We calculated the outward shift of the neighbours and density of states near the Fermi level of 11 silicon vacancies with PBEsol, using the unnamed code, and collected the results in the table below.

| crystal | crystal structure | defect | mean outward shift of neighbours (Å) | DOS within 0.4 eV of the Fermi level (states/eV per atom) |
|---|---|---|---|---|
| Si9C | R3m | Si vacancy (site 6 of 9), cell of 39 atoms | -0.359 | 0.17 |
| ThSi2 | I4_1/amd | Si vacancy, cell of 29 atoms | -0.220 | 0.67 |
| NbPt2Si3 | Pmc2_1 | Si vacancy (next to 4 Nb and 2 Pt), cell of 23 atoms | -0.053 | 0.45 |
| Ti8Si7Ge | Pmmm | Si vacancy (site 1 of 5), cell of 31 atoms | -0.029 | 0.67 |
| TiSi | Pnma | Si vacancy, cell of 31 atoms | -0.024 | 0.55 |
| NiSi | Pmmn | Si vacancy, cell of 31 atoms | -0.019 | 0.23 |
| HfTiSi4 | P2_1/m | Si vacancy (site 2 of 4), cell of 23 atoms | -0.012 | 0.31 |
| W2MoSi5Ge | Cm | Si vacancy (next to 1 Ge, 1 Mo, 4 Si and 4 W), cell of 26 atoms | -0.009 | 0.36 |
| PtSi | Pnma | Si vacancy, cell of 31 atoms | -0.009 | 0.23 |
| Hf4Ti3IrSi8 | Pm | Si vacancy (site 6 of 8), cell of 31 atoms | 0.011 | 0.45 |
| ThSiS | I4/mmm | Si vacancy, cell of 29 atoms | 0.062 | 0.30 |

The largest outward shift of the neighbours in the table was found for the Si vacancy in ThSiS, at 0.062 Å, and the smallest for the Si vacancy in Si9C, at -0.359 Å. The values gave no indication of a clear link between the outward shift of the neighbours and the density of states near the Fermi level.